Formation energy and band gap of crystals of space group P2

Listed here are 13 crystals of space group P2 with their formation energy and band gap. The values come from calculations with PBE, run in VASP 6.6.1. Being fixed by the formula, the mean atomic mass is listed for reference and was not calculated.

<table>
<tr><th>crystal</th><th>formation energy (eV/atom)</th><th>band gap (eV)</th><th>mean atomic mass (u)</th></tr>
<tr><td>Te5Se</td><td>0.000</td><td>0.3</td><td>119.5</td></tr>
<tr><td>GeSnBi2Sb2Se8</td><td>-0.241</td><td>0.0</td><td>106.0</td></tr>
<tr><td>Ta2SiGe2PbC2</td><td>0.431</td><td>0.0</td><td>95.8</td></tr>
<tr><td>TaSi2Ge2PbC2</td><td>0.486</td><td>0.0</td><td>76.7</td></tr>
<tr><td>TaNbWSi6</td><td>-0.435</td><td>0.0</td><td>69.6</td></tr>
<tr><td>LaYTa2O8</td><td>-3.264</td><td>3.9</td><td>59.8</td></tr>
<tr><td>LuScTa2O8</td><td>-3.250</td><td>4.1</td><td>59.2</td></tr>
<tr><td>InCu3O2</td><td>-0.441</td><td>0.0</td><td>56.2</td></tr>
<tr><td>Hf2TiGeO8</td><td>-2.911</td><td>3.0</td><td>50.5</td></tr>
<tr><td>TiVSi2Ge2</td><td>-0.360</td><td>0.0</td><td>50.0</td></tr>
<tr><td>MgCuW2O8</td><td>-2.003</td><td>0.0</td><td>48.6</td></tr>
<tr><td>SiGeSnPbO8</td><td>-1.554</td><td>0.5</td><td>46.2</td></tr>
<tr><td>ZrSiGePbO8</td><td>-1.978</td><td>1.2</td><td>43.9</td></tr>
</table>

Crystals with a larger band gap tend to have a lower formation energy. Against the trend, Te5Se combines a larger band gap than InCu3O2 (0.3 eV versus 0.0 eV) with a higher formation energy (0.000 eV/atom versus -0.441 eV/atom). A further exception is SiGeSnPbO8: its band gap of 0.5 eV is larger than the 0.0 eV of MgCuW2O8, yet its formation energy of -1.554 eV/atom is higher than that of MgCuW2O8 (-2.003 eV/atom). Of the crystals listed, TaSi2Ge2PbC2 has the highest formation energy, 0.486 eV/atom, and LaYTa2O8 the lowest, -3.264 eV/atom. Split by whether they contain oxygen, the crystals give mean formation energies of -2.200 eV/atom for the 7 that do and -0.020 eV/atom for the others. Some of these crystals exist only on paper, and calculations like these do not tell whether all of them can be made.